## Young's modulus, bulk modulus and effective electron mass of crystals of four elements

The table lists the Young's modulus, bulk modulus and effective electron mass of 14 crystals of four elements, calculated with PBE in the unnamed code.

| crystal | Young's modulus (GPa) | bulk modulus (GPa) | electron mass (mₑ) |
|---|---|---|---|
| Ca2YInTe5 (P2_1) | 34.48 | 30.95 | 0.295 |
| Ge3PbTeSe3 (Cm) | 35.25 | 29.72 | 0.216 |
| SrSn2PbO6 (Fm-3m) | 210.64 | 144.41 | 0.204 |
| SiGe4SnN8 (R3m) | 369.06 | 210.71 | 0.237 |
| Al2InSbP2 (P3m1) | 85.03 | 60.81 | 0.102 |
| La2SiGeO7 (Cm) | 91.57 | 105.43 | 0.560 |
| Mg2SiGeO6 (R3) | 258.51 | 174.84 | 0.394 |
| Rb2PtBr3Cl3 (R3m) | 13.61 | 9.94 | 0.710 |
| Zr2PtSnS8 (C2/m) | 56.50 | 36.48 | 0.448 |
| Sc2Al3InN6 (P3m1) | 166.44 | 155.69 | 0.332 |
| Ge3SnTe2S2 (Pm) | 39.75 | 21.51 | 0.185 |
| MgAlInS4 (Imma) | 77.57 | 70.58 | 0.370 |
| LuScSi2O7 (C2) | 176.12 | 149.40 | 2.324 |
| CsK3Pt2C4 (P3m1) | 41.98 | 37.09 | 0.308 |

The effective electron mass is largest for LuScSi2O7 (2.324 mₑ) and smallest for Al2InSbP2 (0.102 mₑ). Here the bulk modulus and the effective electron mass do not vary together in any recognizable way. The 4 crystals that contain silicon have a mean effective electron mass of 0.879 mₑ. For the others the mean is 0.317 mₑ.